Calculations with GAM in VASP 6.6.1 gave the lattice parameter a, maximum zone-centre phonon frequency without LO shift, minimum optical phonon frequency and formation energy shown here. The table contains 6 crystals of space group I4/mmm.

| crystal | a (Å) | max. phonon at Γ, no LO shift (cm⁻¹) | min. optical phonon at Γ (cm⁻¹) | formation energy (eV/atom) |
|---|---|---|---|---|
| Pt2W | 3.33 | 179.2 | 124.25 | -0.0395 |
| Pt2Mo | 3.34 | 182.7 | 140.63 | -0.0828 |
| TaPt2 | 3.37 | 175.1 | 135.03 | -0.5729 |
| NbPt2 | 3.39 | 189.2 | 130.14 | -0.5167 |
| AlCuPt2 | 4.10 | 308.7 | 109.37 | -0.6455 |
| AlCuPd2 | 4.19 | 288.4 | 141.12 | -0.5810 |

The highest minimum optical phonon frequency in the table belongs to AlCuPd2, at 141.12 cm⁻¹. The lowest belongs to AlCuPt2, at 109.37 cm⁻¹. The minimum optical phonon frequency varies without a clear pattern when the crystals are compared by lattice parameter a.